### Comparing minimum direct gaps across crystals that contain lanthanum

In this section we compare 15 crystals that contain lanthanum. With PBEsol in FLEUR, we calculate their minimum direct gaps, which the table lists. The calculations use crystal structures that we relax beforehand with LDA. The column for mean atomic mass needs no calculation, since the formula alone determines it.

<table>
<tr><th>crystal</th><th>mean atomic mass (u)</th><th>minimum direct gap (eV)</th></tr>
<tr><td>NaLaO2 (R-3m)</td><td>48.47</td><td>4.4</td></tr>
<tr><td>LaYO3 (P2_1/m)</td><td>55.16</td><td>4.1</td></tr>
<tr><td>La2O3 (P-3m1)</td><td>65.16</td><td>3.8</td></tr>
<tr><td>LaYO3 (P-3m1)</td><td>55.16</td><td>3.7</td></tr>
<tr><td>KLaO2 (R-3m)</td><td>52.50</td><td>3.7</td></tr>
<tr><td>LaYSc2O6 (P-3m1)</td><td>41.37</td><td>3.3</td></tr>
<tr><td>RbLaO2 (R-3m)</td><td>64.09</td><td>3.3</td></tr>
<tr><td>La2ScAlO6 (P4/mmm)</td><td>44.58</td><td>2.8</td></tr>
<tr><td>LaAgO2 (R-3m)</td><td>69.69</td><td>2.6</td></tr>
<tr><td>LaTaO4 (P-4m2)</td><td>63.98</td><td>2.4</td></tr>
<tr><td>KLaSn2O6 (P4/mmm)</td><td>51.14</td><td>2.4</td></tr>
<tr><td>LaSc2BiO6 (P-3m1)</td><td>53.38</td><td>2.2</td></tr>
<tr><td>KLaTi2O6 (P4/mmm)</td><td>36.97</td><td>2.1</td></tr>
<tr><td>LaNbO4 (P-4m2)</td><td>49.30</td><td>1.9</td></tr>
<tr><td>La2S3 (Pnma)</td><td>74.80</td><td>0.8</td></tr>
</table>

NaLaO2 has the largest minimum direct gap in the table (4.4 eV), and La2S3 has the smallest minimum direct gap (0.8 eV). The minimum direct gap does not follow the mean atomic mass in any clear way here. KLaO2 and LaSc2BiO6 have nearly the same mean atomic mass (52.50 u and 53.38 u), but their minimum direct gaps differ clearly (3.7 eV and 2.2 eV).